## On the volume per atom and maximum atomic spin moment of crystals that contain cobalt

Each of the 9 crystals that contain cobalt in the table has been treated with PBE in VASP, and the volume per atom and maximum atomic spin moment given there are the results of these calculations.

| crystal | structure | volume per atom (Å³) | max. spin moment of an atom (μB) |
|---|---|---|---|
| Co2PbSb | Amm2 | 18.00 | 1.1 |
| Ta3CoW2Mo3 | R3 | 16.17 | 1.3 |
| Fe3CoPt4 | C2/m | 13.90 | 3.0 |
| CoRh3 | Cu3Au type | 13.47 | 1.9 |
| Co3Ni2Pd5 | P3m1 | 13.36 | 2.0 |
| Hf6Co16Ge7 | Fm-3m | 13.16 | 0.0 |
| Fe4Co3 | R-3m | 11.46 | 2.5 |
| Co3Ni3Cu2 | P4mm | 11.17 | 1.7 |
| Fe4CoSiB2 | I4/mcm | 9.57 | 1.6 |

The maximum atomic spin moment ranges from 0.0 μB for Hf6Co16Ge7 to 3.0 μB for Fe3CoPt4. The maximum atomic spin moment gives little indication of the volume per atom here. Averaged over the 3 crystals that contain iron, the maximum atomic spin moment is 2.4 μB, whereas the others average 1.3 μB.